### Table of density and volume per atom for crystals that contain dysprosium

For 9 crystals that contain dysprosium, the density and volume per atom were calculated with PBE, using VASP, and are collected in the table below. Of the listed quantities, the mean atomic mass is the one that does not depend on the calculations, since the formula determines it.

| crystal | density (g/cm³) | mean atomic mass (u) | volume per atom (Å³) |
|---|---|---|---|
| Ca4Dy (P4/mmm) | 2.6 | 64.56 | 40.84 |
| DyAl (CsCl type) | 6.6 | 94.74 | 23.72 |
| Dy2H (R-3m) | 7.9 | 108.67 | 22.85 |
| Li3Dy (Fm-3m) | 3.3 | 45.83 | 22.85 |
| DyBe (R-3m) | 6.3 | 85.76 | 22.60 |
| Dy2H (P4/nmm) | 8.0 | 108.67 | 22.47 |
| Dy2H (P6_3/mmc) | 8.1 | 108.67 | 22.34 |
| DyGe3P (P4/mmm) | 6.3 | 82.27 | 21.65 |
| RbDyH4 (Cmmm) | 4.0 | 42.00 | 17.33 |

Crystals with a higher mean atomic mass tend to have a higher density as well, though not without exception. Not every pair follows the tendency. Ca4Dy has the higher mean atomic mass (64.56 u, compared with 42.00 u for RbDyH4), yet its density is lower (2.6 g/cm³, compared with 4.0 g/cm³). For Ca4Dy the lower density follows from the space its atoms occupy. Each atom has 40.84 Å³, while in RbDyH4 each has 17.33 Å³, and this outweighs the heavier atoms of Ca4Dy.

The densities are slightly too low as a rule, since PBE usually gives volumes slightly larger than measured.